Calculated minimum direct gaps of crystals that contain scandium

Using the unnamed code at the HSE03 level, the minimum direct gaps were computed for 10 crystals that contain scandium, and the table below reports them. The geometries entering the workflow had already been relaxed using PBEsol, not the method of the property calculations. No calculation is needed for the mean atomic mass, since it follows from the formula alone.

```
crystal     structure  minimum direct gap (eV)  mean atomic mass (u)
ScAl2Cu3O6       C2/m                    3.359                  32.1
ScIn2Cu3O6       C2/m                    2.187                  46.8
LuSc4N5          I4/m                    1.483                  42.5
Sc4GaN5          I4/m                    2.253                  32.0
Sc2InN3         P-3m1                    2.482                  41.1
ScZnGaO4          R3m                    3.965                  34.9
ScInN2           R-3m                    3.579                  46.9
Sc2InBN4         R-3m                    2.978                  33.9
LuSc2F9          Cmmm                    8.623                  36.3
Sc2AlInN4        R-3m                    3.187                  36.0
```

In this table, mean atomic mass and minimum direct gap show no clear relation to each other.